Point defects in crystals that contain molybdenum: maximum shift of a host atom and density of states near the Fermi level

This table covers 12 point defects in crystals that contain molybdenum. For each crystal it gives maximum shift of a host atom and density of states near the Fermi level. The values come from PBE calculations run in Quantum ESPRESSO.

```
crystal	crystal structure	defect	max. shift of a host atom (Å)	DOS within 0.4 eV of the Fermi level (states/eV per atom)
WMo	P4/mmm	Mo-on-W antisite, +0.75% biaxial strain in the (001) plane, cell of 32 atoms	0.00	0.556
TiNb2Mo2N5	P3m1	Ti-on-Mo antisite (site 1 of 2), cell of 40 atoms	0.02	0.321
Ta5MoN6	P-31m	Mo-on-Ta antisite (site 2 of 3), cell of 36 atoms	0.02	0.339
Re2MoO9	Cmmm	Mo-on-Re antisite, cell of 24 atoms	0.02	0.216
GaMo3	Pm-3n	Mo-on-Ga antisite, cell of 32 atoms	0.02	0.549
GaMo6Sb	Pm-3	Mo-on-Ga antisite, cell of 32 atoms	0.03	0.647
WMoSi3Ge	P4mm	W-on-Ge antisite, cell of 24 atoms	0.03	0.321
MoC	WC type	H interstitial, cell of 37 atoms	0.05	0.199
MoN	P6_3/mmc	Mo vacancy (site 2 of 2), cell of 31 atoms	0.09	0.420
W2MoSi6	Fmmm	H interstitial, cell of 28 atoms	0.15	0.153
WMoSi2	P-6m2	Si-on-W antisite, cell of 36 atoms	0.44	0.418
TaMoN2	Pmm2	O interstitial, cell of 33 atoms	0.64	0.394
```

No clear tendency links the maximum shift of a host atom to the density of states near the Fermi level in these data. The maximum shift of a host atom is largest for the O interstitial in TaMoN2 (0.64 Å) and smallest for the Mo-on-W antisite in WMo (0.00 Å).